Using ABINIT at the RPBE level, I obtained the band gaps of 9 crystals of three elements, as listed below. The geometries come from a prior relaxation with PBEsol. I did not calculate the mean atomic mass. It is fixed by the chemical formula alone.

```
crystal          structure  band gap (eV)  mean atomic mass (u)
Ga2InSb3             I-4m2          0.000                103.26
Si3GeO8                 C2          5.001                 23.74
SrRuO3    cubic perovskite          0.000                 47.34
HfGe3O8               C2/m          2.141                 43.70
Ga3InN4               P3m1          0.901                 47.50
NaTcO4              I4_1/a          2.996                 30.66
ZrTi3Si8                Cm          0.000                 38.29
AgTcO4              I4_1/a          1.465                 44.81
TaBO4             I4_1/amd          3.717                 42.63
```

In most cases, the crystal with the larger band gap has the lower mean atomic mass. I note an exception in AgTcO4 and ZrTi3Si8: AgTcO4 has the larger band gap (1.465 eV, against 0.000 eV for ZrTi3Si8), while its mean atomic mass of 44.81 u is higher than the 38.29 u of ZrTi3Si8. I average the band gap separately: 2.553 eV for the 6 crystals that contain oxygen, and 0.300 eV for the rest. Band gaps calculated with RPBE are usually smaller than measured ones.